## Table of minimum direct gap, minimum optical phonon frequency and density for crystals of space group P2_1/c

14 crystals of space group P2_1/c listed. Their minimum direct gap, minimum optical phonon frequency and density were calculated with PBEsol, run in the unnamed code.

\begin{tabular}{lrrr}
\hline
crystal & minimum direct gap (eV) & min. optical phonon at Γ (cm⁻¹) & density (g/cm³) \\
\hline
HfO2 & 4.046 & 115.98 & 10.2 \\
RhAs2 & 0.480 & 99.07 & 8.2 \\
CuP2 & 0.796 & 92.29 & 4.5 \\
HfSnO4 & 2.559 & 83.53 & 8.1 \\
HfS2 & 1.118 & 73.29 & 6.9 \\
HfSe2 & 0.806 & 53.52 & 8.3 \\
LiBiO3 & 0.635 & 51.68 & 6.4 \\
RbSeCF3 & 3.681 & 19.87 & 3.0 \\
TiSiO4 & 1.488 & -86.98 & 4.3 \\
LaScAl2O6 & 3.483 & -93.16 & 4.5 \\
YScAl2O6 & 3.265 & -106.50 & 4.2 \\
SnO2 & 0.614 & -144.10 & 6.0 \\
HfTiPb2O6 & 1.358 & -192.46 & 9.5 \\
ZrTiPb2O6 & 1.335 & -200.59 & 8.3 \\
\hline
\end{tabular}

Largest value of minimum direct gap is for HfO2 (4.046 eV). Smallest is for RhAs2 (0.480 eV). Density shows no clear dependence on minimum direct gap in these rows. CuP2 and HfSe2 barely differ in minimum direct gap (0.796 eV, 0.806 eV). In density they are well apart (4.5 g/cm³, 8.3 g/cm³). Negative values in the phonon table are imaginary frequencies. The structure is not stable in this form.